### Scandium vacancies: calculated defect formation energy, maximum shift of a host atom and outward shift of the neighbours

We calculate the defect formation energy, maximum shift of a host atom and outward shift of the neighbours of 7 scandium vacancies with PET-MAD-S 1.6 in UPET 0.3.1, and the table below gives the results.

```
crystal  crystal structure                                                                  defect  defect formation energy (eV)  max. shift of a host atom (Å)  mean outward shift of neighbours (Å)
LiScSn        half-Heusler                                            Sc vacancy, cell of 23 atoms                           0.4                            0.9                                  −0.9
Sc2ZnAl            Heusler                                            Sc vacancy, cell of 31 atoms                           2.3                            0.2                                  −0.2
ScIn3           Cu3Au type                                            Sc vacancy, cell of 31 atoms                           1.6                            0.1                                  −0.1
ScNbB2              Pmn2_1                                            Sc vacancy, cell of 31 atoms                           4.0                            0.1                                   0.0
ScTaInC             P6_3mc  Sc vacancy, +0.8% biaxial strain in the (0001) plane, cell of 31 atoms                           4.1                            0.1                                   0.1
Sc6InN7               C2/m                              Sc vacancy (site 3 of 3), cell of 41 atoms                           8.5                            0.1                                   0.1
Sc8ZrN6                R-3                              Sc vacancy (6-fold site), cell of 29 atoms                           3.9                            0.2                                   0.2
```

Of all entries, the Sc vacancy in Sc6InN7 shows the highest defect formation energy (8.5 eV) and the Sc vacancy in LiScSn the lowest defect formation energy (0.4 eV). Sorting the rows by defect formation energy shows that the outward shift of the neighbours mostly grows along with it, so a higher defect formation energy tends to mean a larger outward shift of the neighbours. The tendency does not hold for the Sc vacancy in ScTaInC and the Sc vacancy in Sc8ZrN6. Although the Sc vacancy in ScTaInC has the higher defect formation energy of the two, 4.1 eV against 3.9 eV, its outward shift of the neighbours of 0.1 Å is smaller than the 0.2 Å of the Sc vacancy in Sc8ZrN6.

The defects carry no charge, and the energies assume exchange of atoms with the pure elements.